Mean nearest-neighbour distance and surface energy of films that contain carbon

Here are 16 films that contain carbon, each with its mean nearest-neighbour distance and surface energy. The numbers come from calculations with PET-MAD-S 1.6, run in UPET.

| crystal | crystal structure | film | mean nearest-neighbour distance (Å) | surface energy (J/m²) |
|---|---|---|---|---|
| CaAl2C2(110) | P2/m | 10.0 Å | 2.021 | 0.474 |
| Mo2C(010) | Pbcn | 6.1 Å | 2.056 | 3.072 |
| HfNbAlC(11-20) | P-3m1 | 8.0 Å | 2.296 | 2.488 |
| ZrWC(11-20) | P3m1 | 4.7 Å | 2.095 | 2.865 |
| Ge3C(11-20) | P3m1 | 8.9 Å | 2.137 | 0.647 |
| TaWC2(010) | C2/m | 4.7 Å | 2.141 | 3.211 |
| WMoC(001) | P2_12_12 | 18.1 Å | 2.085 | 3.428 |
| Hf2TiC3(110) | I4/mmm | 9.0 Å | 2.189 | 1.828 |
| Zr2CN(10-10) | P-3m1 | 5.6 Å | 2.231 | 2.511 |
| TaC(11-20) | WC type | 10.6 Å | 2.175 | 2.789 |
| Hf2Ta3C5(010) | Immm | 6.8 Å | 2.198 | 1.737 |
| TiNbCN(110) | P4/mmm | 6.5 Å | 2.120 | 1.393 |
| LaB5C(110) | P4mm | 5.9 Å | 1.815 | 2.277 |
| TiNbC2(11-20) | R-3m | 6.2 Å | 2.067 | 3.633 |
| Ti2CN(10-10) | R-3m | 5.2 Å | 1.944 | 3.862 |
| Si2SnC3(100) | Imm2 | 6.5 Å | 1.862 | 2.387 |

HfNbAlC(11-20) has the largest mean nearest-neighbour distance in the table. The smallest belongs to LaB5C(110). Knowing the mean nearest-neighbour distance of a crystal here says little about its surface energy. Take Ge3C(11-20) and TaWC2(010). Their mean nearest-neighbour distance is almost equal, at 2.137 Å and 2.141 Å. Yet the surface energy is 0.647 J/m² for one and 3.211 J/m² for the other.